For each of 13 point defects in crystals that contain tungsten, gap between filled and empty levels and maximum atomic spin moment are given. These were obtained with HSE06, run in VASP. Structures were relaxed beforehand with PBEsol, not with the method used here.

```
crystal    crystal structure                                                             defect  gap between filled and empty levels (eV)  max. spin moment of an atom (μB)
HfWO5                   Pmm2                                                               5% N                                       0.0                             0.195
W3MoO12                   P4                                                            8.33% N                                       0.6                             0.551
WO3                   P2_1/c                          O vacancy (site 1 of 6), cell of 31 atoms                                       0.0                             0.000
WMo2Se6                    –  Mo-on-Se antisite (next to 2 Mo and 1 W), sheet, cell of 27 atoms                                       1.3                             1.992
WMoS4                      –                                                    16.7% Ga, sheet                                       0.9                             0.509
WMoO6                   P4mm                                          N-doped, cell of 32 atoms                                       0.0                             0.533
WSeS                       –                           W-on-S antisite, sheet, cell of 36 atoms                                       1.1                             1.482
NiWO4                   P2/c                                         Fe-doped, cell of 24 atoms                                       1.2                             3.635
Na2WO4                spinel                                        W vacancy, cell of 55 atoms                                       3.4                             1.282
WPCl                       –                          P-on-Cl antisite, sheet, cell of 36 atoms                                       0.5                             0.193
WS2                        –                                                     14.3% V, sheet                                       0.4                             0.744
W2MoSe3S3                  –                                                     11.1% P, sheet                                       0.6                             0.105
WTe2                       –                          W-on-Te antisite, sheet, cell of 36 atoms                                       0.4                             1.080
```

The maximum atomic spin moment ranges from 0.000 μB for the O vacancy in WO3 to 3.635 μB for Fe-doped NiWO4. A larger maximum atomic spin moment mostly goes with a larger gap between filled and empty levels here. The trend is not followed by N-doped WMoO6 and W2MoSe3S3 with 11.1% P. The maximum atomic spin moment of N-doped WMoO6 is larger (0.533 μB, against 0.105 μB for W2MoSe3S3 with 11.1% P), while the gap between filled and empty levels of N-doped WMoO6, at 0.0 eV, is smaller than the 0.6 eV of W2MoSe3S3 with 11.1% P.